Values of work function and density of states near the Fermi level for a set of films with (110) faces

Here are 9 films with (110) faces with their work function and density of states near the Fermi level, calculated with r2SCAN+rVV10 using VASP. These calculations start from structures that had already been relaxed with r2SCAN.

```
crystal,crystal structure,film,work function (eV),DOS within 0.2 eV of the Fermi level (states/eV per atom)
PtRu(110),P4/mmm,11.4 Å,5.4,1.4
ZnRu2Ge(110),P4/mmm,8.4 Å,4.8,1.2
RhO2(110),rutile,9.5 Å,6.7,0.8
TiRu(110),CsCl type,8.6 Å,4.7,0.6
Cr2In(110),I4/mmm,8.5 Å,4.8,0.6
ScInAu2(110),Heusler,9.5 Å,4.3,0.6
TiTaSi4(110),F222,8.3 Å,4.3,0.5
ZnNi(110),P4/mmm,9.4 Å,4.6,0.5
SrPd2BiP(110),I4mm,6.6 Å,3.6,0.4
```

In terms of density of states near the Fermi level, the range runs from 0.4 states/eV per atom for SrPd2BiP(110) up to 1.4 states/eV per atom for PtRu(110). There is a tendency for a higher density of states near the Fermi level to come with a larger work function.

Against this, ScInAu2(110) has a higher density of states near the Fermi level than ZnNi(110) (0.6 states/eV per atom against 0.5 states/eV per atom), while its work function is smaller: 4.3 eV against 4.6 eV. Taking the 3 crystals that contain ruthenium, the mean density of states near the Fermi level is 1.1 states/eV per atom, against 0.6 states/eV per atom for the rest.